## Effective hole mass, electronic permittivity and mean nearest-neighbour distance of crystals of four elements

We begin with a table of 14 crystals of four elements and their effective hole mass, electronic permittivity and mean nearest-neighbour distance. The values come from calculations with LDA, carried out in VASP 6.6.1.

```
crystal,hole mass (mₑ),electronic relative permittivity,mean nearest-neighbour distance (Å)
ScTaSi2O8 (I-4m2),2.407,4.4,1.6940
ScInSi2O7 (C2),2.165,3.5,1.7101
AlGaIn2O6 (R3),1.886,4.3,1.9604
LuAl2GaO6 (R3),1.811,3.9,1.9137
Mg2TiGeO6 (R3),1.553,4.3,1.8889
RbKIBr (R3m),1.095,2.9,3.3068
BaHf2PbO6 (I4mm),1.004,5.4,2.1618
LaScAl2O6 (R32),0.989,4.7,1.9429
BaTi2PbO6 (I4mm),0.827,7.1,2.0426
ZrTiGe2O6 (P4mm),0.612,6.5,1.9679
KTlH4N2 (Pm),0.533,5.3,1.3996
ZrTiPb2O6 (P4mm),0.491,6.8,2.0573
HfTiPb2O6 (P4mm),0.484,6.8,2.0315
ZrTiSn2O6 (P4mm),0.450,7.1,2.0166
```

In ZrTiGe2O6 6.5, ZrTiSn2O6 7.1, ZrTiPb2O6 6.8, where only one element changes down a group, we might expect a steady trend in the electronic permittivity, but there is none. If we compare the effective hole mass with the electronic permittivity, we see a general tendency for a larger effective hole mass to come with a lower electronic permittivity. The tendency is not without exceptions. Compare ScTaSi2O8 with RbKIBr: the effective hole mass of ScTaSi2O8, 2.407 mₑ, is larger than the 1.095 mₑ of RbKIBr, and yet the electronic permittivity of ScTaSi2O8, 4.4, is higher than that of RbKIBr, 2.9.